# Minimum direct gaps of crystals of space group R3m that contain selenium

The table below gives the minimum direct gaps of 11 crystals of space group R3m that contain selenium, calculated with LDA in PySCF. Structural relaxation was carried out separately, with PBE+D3(BJ), before the present calculations were run. Unlike the other columns, the mean atomic mass is taken from the formula rather than from the calculations. Some of the crystals considered exist only on paper, and calculations of this type give no indication of whether all of them can be made.

\begin{tabular}{lrr}
\hline
crystal & minimum direct gap (eV) & mean atomic mass (u) \\
\hline
Al2SeS & 2.1 & 41 \\
WSe2 & 1.7 & 114 \\
MoSeS & 1.7 & 69 \\
MoSe2 & 1.5 & 85 \\
MoTeSe & 1.3 & 101 \\
CdPbTeSe & 0.9 & 132 \\
HgPbTeSe & 0.8 & 154 \\
Bi2Te2Se & 0.3 & 150 \\
BiSbTeSe2 & 0.2 & 123 \\
Sb2Te2Se & 0.2 & 116 \\
Bi2Sb2Te3Se3 & 0.2 & 128 \\
\hline
\end{tabular}

Comparing WSe2 with Sb2Te2Se shows that similar mean atomic masses (114 u, 116 u) can coexist with quite different minimum direct gaps (1.7 eV, 0.2 eV). On balance, a higher mean atomic mass goes with a smaller minimum direct gap in this set.

One departure from the trend involves CdPbTeSe and Sb2Te2Se. The mean atomic mass is 132 u for CdPbTeSe and 116 u for Sb2Te2Se, whereas the minimum direct gap is 0.9 eV and 0.2 eV respectively, so the minimum direct gap of CdPbTeSe is larger despite its higher mean atomic mass. Among the crystals that contain tellurium, 7 in all, the mean minimum direct gap comes to 0.6 eV, whereas the other entries give a mean of 1.8 eV.